### Point defects in crystals that contain titanium: distance to the site's neighbours and maximum atomic spin moment

SIESTA was used to calculate the distance to the site's neighbours and maximum atomic spin moment of 6 point defects in crystals that contain titanium with PBE, and the results were entered in the table.

```
crystal,crystal structure,defect,mean distance to neighbours (Å),max. spin moment of an atom (μB)
TiCl3,–,"25% Pb, sheet",2.909,0.85
TiGeSn2Se8,P-4,"Ga-doped, cell of 24 atoms",2.465,0.18
TiBr3,–,"16.7% Se, sheet",2.431,0.49
TiCdCl6,–,"Nb-doped, sheet, cell of 32 atoms",2.416,0.55
TiSi2O6,C2,"Ag-doped, cell of 36 atoms",2.014,0.18
TiO2,Fd-3m,"Ga-doped, cell of 24 atoms",1.852,0.11
```

A larger distance to the site's neighbours mostly went together with a larger maximum atomic spin moment. Compared with Nb-doped TiCdCl6, Ga-doped TiGeSn2Se8 had a larger distance to the site's neighbours, 2.465 Å against 2.416 Å, but a smaller maximum atomic spin moment, 0.18 μB against 0.55 μB, contrary to the tendency. The distance to the site's neighbours was almost equal for Ga-doped TiGeSn2Se8 (2.465 Å) and TiBr3 with 16.7% Se (2.431 Å), whereas the maximum atomic spin moment was distinctly different (0.18 μB and 0.49 μB).